Crystals of space group R-3m: Debye temperature and mean nearest-neighbour distance

Below are 15 crystals of space group R-3m with their Debye temperature and mean nearest-neighbour distance. The values come from calculations with PET-MAD-S 1.6+D3(BJ), run in UPET 0.3.1.

```
crystal     elastic Debye temperature (K)  mean nearest-neighbour distance (Å)
Sc2Al2GaN5                          915.5                                 2.10
B6Sb                                872.5                                 1.80
MgGeN2                              845.7                                 2.06
SiGe5N8                             842.6                                 1.89
YSc2Al2N5                           833.7                                 2.16
Sc2Al2InN5                          825.1                                 2.14
YSc2InN4                            656.7                                 2.29
KCoO2                               632.3                                 2.11
ScInN2                              617.2                                 2.26
Zr3Si3N8                            603.1                                 1.97
NaYF4                               438.5                                 2.25
RbYF4                               337.8                                 2.31
CsYF4                               299.4                                 2.34
KSbS2                               297.4                                 2.88
LiBiF4                              253.4                                 2.19
```

The Debye temperature and the mean nearest-neighbour distance tend to move in opposite directions. A higher Debye temperature mostly goes with a smaller mean nearest-neighbour distance. Compare YSc2Al2N5 and Zr3Si3N8. YSc2Al2N5 has a higher Debye temperature, 833.7 K against 603.1 K. Yet its mean nearest-neighbour distance is larger, 2.16 Å against 1.97 Å.